Calculated values of maximum shift of a host atom, outward shift of the neighbours and defect formation energy: scandium vacancies

The following values of maximum shift of a host atom, outward shift of the neighbours and defect formation energy for 10 scandium vacancies are calculated, not measured. The calculations used PET-MAD-S 1.6 as implemented in UPET 0.3.1.

| crystal | crystal structure | defect | max. shift of a host atom (Å) | mean outward shift of neighbours (Å) | defect formation energy (eV) |
|---|---|---|---|---|---|
| Sc3AlCu2 | P4/mmm | Sc vacancy (8-fold site), cell of 23 atoms | 1.19 | 0.03 | 2.4 |
| Sc4Al2CuIr | R-3m | Sc vacancy (next to 4 Al, 3 Cu and 1 Ir), +0.5% biaxial strain in the (0001) plane, cell of 31 atoms | 1.10 | −0.59 | 1.9 |
| LiScSn | half-Heusler | Sc vacancy, cell of 23 atoms | 0.91 | −0.91 | 0.4 |
| ScCu2IN2 | P-6m2 | Sc vacancy, cell of 23 atoms | 0.56 | 0.18 | 4.8 |
| Sr2Sc2As2C | P-6m2 | Sc vacancy (6-fold site), cell of 27 atoms | 0.34 | −0.15 | 4.4 |
| ScRuP | P-62m | Sc vacancy, cell of 26 atoms | 0.34 | −0.01 | 3.2 |
| ScAlN2 | Cm | Sc vacancy (site 3 of 3), cell of 35 atoms | 0.18 | 0.10 | 8.8 |
| Sc6InN7 | C2/m | Sc vacancy (site 3 of 3), cell of 41 atoms | 0.15 | 0.14 | 8.5 |
| Sc4Ir7Si6 | Im-3m | Sc vacancy, cell of 33 atoms | 0.13 | −0.07 | 4.4 |
| ScNbC2 | R-3m | Sc vacancy, +1% biaxial strain in the (0001) plane, cell of 27 atoms | 0.08 | 0.06 | 7.8 |

Crystals with a higher defect formation energy generally have a larger outward shift of the neighbours as well, though not without exception. Compare the Sc vacancy in Sr2Sc2As2C and the Sc vacancy in Sc3AlCu2: the defect formation energy is higher for the Sc vacancy in Sr2Sc2As2C (4.4 eV as opposed to 2.4 eV), yet the outward shift of the neighbours of the Sc vacancy in Sr2Sc2As2C is smaller, at −0.15 Å against 0.03 Å. Comparing the Sc vacancy in ScAlN2 with the Sc vacancy in ScCu2IN2 gives a further exception. Although the defect formation energy is higher for the Sc vacancy in ScAlN2 (8.8 eV) than for the Sc vacancy in ScCu2IN2 (4.8 eV), the outward shift of the neighbours of the Sc vacancy in ScAlN2 (0.10 Å) is smaller than that of the Sc vacancy in ScCu2IN2 (0.18 Å). Splitting the table, the 3 crystals that contain nitrogen give a mean defect formation energy of 7.4 eV, while the others give 3.5 eV. The defect formation energy ranges from 0.4 eV for the Sc vacancy in LiScSn to 8.8 eV for the Sc vacancy in ScAlN2.

Only neutral defects are considered, and the pure elements serve as the source and sink of atoms for their energies.